We calculate the cohesive energies of 7 crystals that contain copper with PBEsol in VASP and collect the values in the table below. All structures were relaxed with HSE06 before these calculations. We obtain the mean atomic mass from the formula, not from the calculations.

```
crystal           cohesive energy (eV/atom)  mean atomic mass (u)
AlCuO2 (R-3m)                          5.78                    31
GaCuO2 (R-3m)                          4.84                    41
CaCu2S2 (P-3m1)                        4.38                    46
AlCuS2 (R-3m)                          4.38                    39
CaCu2Se2 (P-3m1)                       4.08                    65
GaCuS2 (R-3m)                          3.85                    49
Cu3P (ReO3 type)                       3.66                    55
```

In most pairs of crystals, the one with the higher mean atomic mass has the lower cohesive energy. GaCuO2 and AlCuS2 go against this tendency: GaCuO2 has the higher mean atomic mass (41 u against 39 u), yet its cohesive energy is higher (4.84 eV/atom against 4.38 eV/atom). AlCuO2 has the highest cohesive energy in the table, 5.78 eV/atom, and Cu3P the lowest, 3.66 eV/atom.